The table below lists the change in volume per atom and density of states near the Fermi level of 11 point defects in crystals that contain cobalt, as calculated with PBE in VASP 6.6.1.

| crystal | crystal structure | defect | change in volume (%) | DOS within 0.4 eV of the Fermi level (states/eV per atom) |
|---|---|---|---|---|
| Co2Ni2SiGe | Pm | 25% Pt | 4.63 | 0.72 |
| CoNi2Si6 | Immm | 16.7% Ge | 3.28 | 0.23 |
| TiCoNiSi6 | P3m1 | 16.7% Ga | 2.81 | 0.37 |
| ZrHfCo4Si4 | P4/mmm | 12.5% Al | 1.99 | 0.55 |
| Co3S4 | Fd-3m | 12.5% Se | 1.99 | 0.63 |
| Co2NiSi6 | P-3m1 | Zn-doped, cell of 36 atoms | 0.81 | 0.31 |
| FeCoNiPt | Pmmm | 12.5% Au, −1% biaxial strain in the (001) plane | 0.45 | 0.81 |
| TiNbCo4 | F-43m | W-doped, cell of 24 atoms | -0.68 | 1.54 |
| CoNiTe2 | P-3m1 | 16.7% Sb | -0.80 | 0.77 |
| SrCo2As2 | I4/mmm | 10% Si | -0.92 | 0.72 |
| Co2Pd | I4/mmm | 11.1% Ni | -1.39 | 1.06 |

Of the crystals in the table, W-doped TiNbCo4 has the highest density of states near the Fermi level, at 1.54 states/eV per atom, and CoNi2Si6 with 16.7% Ge the lowest, at 0.23 states/eV per atom. A larger change in volume per atom is generally accompanied by a lower density of states near the Fermi level in this table.

Consider, as a counterexample, Co2Ni2SiGe with 25% Pt and Zn-doped Co2NiSi6. The change in volume per atom is 4.63 % for Co2Ni2SiGe with 25% Pt and 0.81 % for Zn-doped Co2NiSi6, whereas the density of states near the Fermi level is 0.72 states/eV per atom and 0.31 states/eV per atom, so the density of states near the Fermi level of Co2Ni2SiGe with 25% Pt is higher despite its larger change in volume per atom. If we separate the 5 crystals that contain silicon from the rest, we find a mean density of states near the Fermi level of 0.44 states/eV per atom for them and of 0.92 states/eV per atom for the others.